## Elastic constant C12, shear modulus and mean nearest-neighbour distance for a set of crystals of space group R3c

The table lists 16 crystals of space group R3c with their elastic constant C12, shear modulus and mean nearest-neighbour distance. All values were calculated with MACE-MPA-0 in MACE 0.3.16.

```json
[
  {"crystal": "AlBiSe3", "C12 (GPa)": 48.31, "shear modulus (GPa)": 13.1, "mean nearest-neighbour distance (Å)": 2.646},
  {"crystal": "AlInSe3", "C12 (GPa)": 55.87, "shear modulus (GPa)": 21.2, "mean nearest-neighbour distance (Å)": 2.600},
  {"crystal": "AlInS3", "C12 (GPa)": 69.39, "shear modulus (GPa)": 31.6, "mean nearest-neighbour distance (Å)": 2.432},
  {"crystal": "NaNbO3", "C12 (GPa)": 65.54, "shear modulus (GPa)": 40.1, "mean nearest-neighbour distance (Å)": 2.015},
  {"crystal": "LiBiO3", "C12 (GPa)": 41.22, "shear modulus (GPa)": 50.3, "mean nearest-neighbour distance (Å)": 2.026},
  {"crystal": "YInO3", "C12 (GPa)": 132.26, "shear modulus (GPa)": 57.4, "mean nearest-neighbour distance (Å)": 2.182},
  {"crystal": "ZrCdO3", "C12 (GPa)": 142.04, "shear modulus (GPa)": 59.2, "mean nearest-neighbour distance (Å)": 2.117},
  {"crystal": "GdGaO3", "C12 (GPa)": 147.37, "shear modulus (GPa)": 59.6, "mean nearest-neighbour distance (Å)": 2.033},
  {"crystal": "TiIrO3", "C12 (GPa)": 188.22, "shear modulus (GPa)": 61.6, "mean nearest-neighbour distance (Å)": 2.025},
  {"crystal": "CdSnO3", "C12 (GPa)": 130.44, "shear modulus (GPa)": 66.9, "mean nearest-neighbour distance (Å)": 2.106},
  {"crystal": "MgRuO3", "C12 (GPa)": 136.46, "shear modulus (GPa)": 69.4, "mean nearest-neighbour distance (Å)": 2.005},
  {"crystal": "NaTaO3", "C12 (GPa)": 65.54, "shear modulus (GPa)": 72.3, "mean nearest-neighbour distance (Å)": 2.056},
  {"crystal": "MgHfO3", "C12 (GPa)": 108.83, "shear modulus (GPa)": 89.6, "mean nearest-neighbour distance (Å)": 2.045},
  {"crystal": "AlInO3", "C12 (GPa)": 148.26, "shear modulus (GPa)": 91.3, "mean nearest-neighbour distance (Å)": 1.947},
  {"crystal": "CuSiO3", "C12 (GPa)": 199.37, "shear modulus (GPa)": 100.2, "mean nearest-neighbour distance (Å)": 1.836},
  {"crystal": "ZnSiO3", "C12 (GPa)": 181.06, "shear modulus (GPa)": 125.8, "mean nearest-neighbour distance (Å)": 1.840}
]
```

The shear modulus and the mean nearest-neighbour distance tend to move in opposite ways. A higher shear modulus usually comes with a smaller mean nearest-neighbour distance. Compare CdSnO3 and NaNbO3: shear modulus 66.9 GPa and 40.1 GPa, mean nearest-neighbour distance 2.106 Å and 2.015 Å. Here the crystal with the higher shear modulus has the larger mean nearest-neighbour distance, against the trend. In the series AlInO3 91.3 GPa, AlInS3 31.6 GPa, AlInSe3 21.2 GPa, one element moves down its group. The shear modulus falls at each step.